Calculated substitution energy, distance to the site's neighbours and change in volume per atom of cobalt-doped crystals

The table lists the substitution energy, distance to the site's neighbours and change in volume per atom of 13 cobalt-doped crystals, all calculated with SevenNet-0 in SevenNet.

```
crystal     crystal structure                                                                defect  substitution energy (eV)  mean distance to neighbours (Å)  change in volume (%)
Au5Sn                     R32                                            Co-doped, cell of 24 atoms                      1.37                             2.91                -2.889
RuP2                     Pnnm                                            Co-doped, cell of 24 atoms                      0.13                             2.26                -1.515
Lu2AgIrBi2                R3m                                            Co-doped, cell of 24 atoms                      0.75                             2.81                -1.183
Sc2GaInN4              I4/mmm                                            Co-doped, cell of 32 atoms                      1.56                             2.24                -0.740
YPt3               Cu3Au type                                            Co-doped, cell of 32 atoms                      1.27                             2.88                -0.591
MnAl2FeRh4             P4/mmm                                            Co-doped, cell of 32 atoms                      0.55                             2.60                -0.574
Os                        hcp                                            Co-doped, cell of 36 atoms                      0.56                             2.73                -0.536
Si                       Cmcm                                            Co-doped, cell of 60 atoms                      0.27                             2.20                -0.490
NiSi2                  I4/mmm  Co-doped, −0.75% biaxial strain in the (001) plane, cell of 24 atoms                     -0.42                             2.31                -0.479
BaAl9Fe2               P6/mmm                                            Co-doped, cell of 24 atoms                     -0.38                             2.47                -0.432
Cu5AgSn2                 Amm2                                            Co-doped, cell of 32 atoms                      0.36                             2.76                -0.421
Ni8Si3Ge                   Pm                                            Co-doped, cell of 24 atoms                      0.07                             2.56                -0.347
ScBSe3                  I-4m2   Co-doped, −1.5% biaxial strain in the (001) plane, cell of 25 atoms                     -0.34                             2.43                 1.066
```

The substitution energy ranges from -0.42 eV for Co-doped NiSi2 to 1.56 eV for Co-doped Sc2GaInN4. There is a tendency for the change in volume per atom to be smaller in crystals whose substitution energy is higher. Compare Co-doped Os with Co-doped RuP2: a higher substitution energy for Co-doped Os (0.56 eV against 0.13 eV) comes with a larger change in volume per atom (-0.536 % against -1.515 %). The 3 crystals that contain silicon have a mean substitution energy of -0.03 eV, the others one of 0.58 eV. All defects are taken as neutral. Their energies are given for atoms exchanged with the pure elements.